# Table: formation energy, density and mean nearest-neighbour distance of crystals that contain tungsten

For 16 crystals that contain tungsten, we calculated the formation energy, density and mean nearest-neighbour distance with r2SCAN, using VASP. The results are collected in the following table. The column with the mean atomic mass needs no calculation, since the formula alone determines it.

\begin{tabular}{lrrrrr}
\hline
crystal & structure & mean atomic mass (u) & formation energy (eV/atom) & density (g/cm³) & mean nearest-neighbour distance (Å) \\
\hline
TiV2WO8 & P2 & 38 & -2.7475 & 6.1 & 1.8933 \\
Hf2WSiO8 & I-4m2 & 58 & -2.9549 & 8.2 & 1.8181 \\
AlWN2 & P3m1 & 60 & -0.7730 & 8.9 & 1.8952 \\
Zr3NbW2N6 & Cm & 68 & -1.1026 & 9.9 & 2.2054 \\
WSe3 & ReO3 type & 105 & 0.2196 & 5.9 & 2.4529 \\
WMoGe2 & P2\_1 & 106 & 0.0361 & 11.5 & 2.4902 \\
NbW3 & Ama2 & 161 & 0.0821 & 16.1 & 2.6210 \\
W2MoSe9 & Cmmm & 98 & 0.1253 & 5.0 & 2.4592 \\
TiW & P4/mmm & 116 & 0.1348 & 11.7 & 2.6704 \\
Ru3WSi2 & P4/mmm & 91 & -0.4602 & 11.5 & 2.5219 \\
CrW2MoN4 & P3m1 & 71 & -0.3945 & 12.3 & 2.1227 \\
V3WO8 & C2/m & 39 & -2.5923 & 6.2 & 1.9325 \\
TaWC2 & C2/m & 97 & -0.2312 & 14.9 & 2.1663 \\
WSi2GeO8 & Pmmm & 37 & -2.2591 & 6.6 & 1.8167 \\
Hf3WO8 & Immm & 71 & -3.2896 & 9.6 & 2.0415 \\
W3MoSi7Ge & Pmm2 & 76 & -0.2815 & 9.3 & 2.5866 \\
\hline
\end{tabular}

On the whole, a higher formation energy tends to come with a higher mean atomic mass. This does not hold for WSi2GeO8 and Hf3WO8. The formation energy of WSi2GeO8 is higher (−2.2591 eV/atom against −3.2896 eV/atom), but its mean atomic mass of 37 u is lower than the 71 u of Hf3WO8. The formation energy is highest for WSe3 (0.2196 eV/atom) and lowest for Hf3WO8 (−3.2896 eV/atom). The mean formation energy is −2.7687 eV/atom for the 5 crystals that contain oxygen and −0.2405 eV/atom for all others.